I ran PBE calculations in GPAW for 7 films with (001) faces that contain nitrogen and collected their density of states near the Fermi level and work function in the table below. Structural relaxation was done separately, with PBEsol, before the calculations reported here.

| crystal | crystal structure | film | DOS within 0.2 eV of the Fermi level (states/eV per atom) | work function (eV) |
|---|---|---|---|---|
| TiN(001) | rock salt | 8.4 Å | 0.5 | 2.8 |
| Ti2N(001) | I4_1/amd | 4.4 Å | 0.6 | 3.3 |
| Ti3Nb2N5(001) | Immm | 15.2 Å | 0.5 | 3.5 |
| ZrN(001) | rock salt | 15.9 Å | 0.3 | 2.3 |
| HfN(001) | rock salt | 13.6 Å | 0.3 | 2.2 |
| ZrHfN2(001) | I4_1/amd | 9.0 Å | 0.4 | 2.2 |
| Zr2HfN3(001) | Immm | 9.6 Å | 0.4 | 2.7 |

In general, a larger work function goes with a higher density of states near the Fermi level in this set, with some exceptions. An example against the trend: ZrN(001) has a larger work function than ZrHfN2(001), 2.3 eV compared with 2.2 eV, and still a lower density of states near the Fermi level, 0.3 states/eV per atom compared with 0.4 states/eV per atom. Taking only the 3 crystals that contain titanium, I get a mean work function of 3.2 eV, compared with 2.4 eV for all other entries.